Calculated maximum atomic spin moment, formation energy and band gap on the k-point mesh for crystals that contain oxygen

The table lists the maximum atomic spin moment, formation energy and band gap on the k-point mesh of 12 crystals that contain oxygen, calculated with PBE+U in VASP. Gaps under 0.1 eV are given as zero. The mean atomic mass needs no calculation, since it follows from each formula.

| crystal | structure | max. spin moment of an atom (μB) | formation energy (eV/atom) | mean atomic mass (u) | gap on the k-point mesh (eV) |
|---|---|---|---|---|---|
| La5FeOs3O16 | P-1 | 3.7 | -2.76 | 63.1 | 0.00 |
| MnCoAg2O3 | P2_12_12_1 | 4.5 | -0.98 | 53.9 | 0.71 |
| V2PtO6 | Cmmm | 0.0 | -1.96 | 43.7 | 0.86 |
| SrLaNi3O7 | Cm | 2.0 | -1.89 | 42.9 | 1.56 |
| CdCo6O8 | I4/mmm | 2.6 | -1.13 | 39.6 | 0.32 |
| Sr2NbVO7 | Cmc2_1 | 0.0 | -3.06 | 39.2 | 2.01 |
| RbFeGe3O8 | C2 | 4.2 | -2.06 | 37.5 | 2.95 |
| K3V2CrO8 | P-3m1 | 2.9 | -2.39 | 28.5 | 2.87 |
| Na4Ti3Mn2O12 | P-3 | 3.0 | -2.58 | 25.6 | 1.63 |
| CaNiP2O7 | P-1 | 1.8 | -2.74 | 24.8 | 4.17 |
| NaVB2O6 | Pmn2_1 | 0.0 | -2.58 | 19.2 | 2.34 |
| Na3Li5CrO6 | P6_3cm | 2.0 | -1.95 | 16.8 | 2.22 |

- For most crystals, the larger the band gap on the k-point mesh, the lower the mean atomic mass.
- Compare RbFeGe3O8 and Na3Li5CrO6. With 2.95 eV, the band gap on the k-point mesh of RbFeGe3O8 is larger than the 2.22 eV of Na3Li5CrO6, yet its mean atomic mass, 37.5 u, is higher than 16.8 u.
- V2PtO6 and CdCo6O8 also run against the trend. The band gap on the k-point mesh of V2PtO6 is larger (0.86 eV against 0.32 eV), but the mean atomic mass of V2PtO6, 43.7 u, is higher than the 39.6 u found for CdCo6O8.
- CaNiP2O7 has the largest band gap on the k-point mesh in the table (4.17 eV), and La5FeOs3O16 has the smallest band gap on the k-point mesh (0.00 eV).